Values: outward shift of the neighbours and maximum gap near the Fermi level of 9 point defects in crystals that contain tin, obtained from PBEsol calculations run in GPAW.

```
crystal    crystal structure                                                              defect  mean outward shift of neighbours (Å)  max. gap near the Fermi level (eV)
SnSe2                      –                                 Sn vacancy, sheet, cell of 35 atoms                                  −0.3                                0.36
Ge3Sn3N8                Imm2                   Ge-on-Sn antisite (4-fold site), cell of 28 atoms                                  −0.1                                0.43
CdHgSnS4                 I-4                                 Cd-on-Hg antisite, cell of 35 atoms                                   0.0                                1.00
SnPbO3      cubic perovskite                                        Sn vacancy, cell of 39 atoms                                   0.0                                2.44
ZrSnS4                    Pc                                 Sn-on-Zr antisite, cell of 24 atoms                                   0.1                                0.31
SnBiSbTe4                  –                          Bi-on-Sb antisite, sheet, cell of 28 atoms                                   0.1                                0.65
Si4SnC5                 P3m1                    Si-on-C antisite (site 2 of 5), cell of 40 atoms                                   0.2                                0.22
GeSn2Se6                   –  Sn-on-Se antisite (next to 1 Ge and 2 Sn), sheet, cell of 27 atoms                                   0.3                                0.34
SiSnC2                  P3m1                                        Si vacancy, cell of 35 atoms                                   0.3                                1.77
```

The maximum gap near the Fermi level ranges from 0.22 eV for the Si-on-C antisite in Si4SnC5 to 2.44 eV for the Sn vacancy in SnPbO3. The outward shift of the neighbours does not follow the maximum gap near the Fermi level in any clear way here.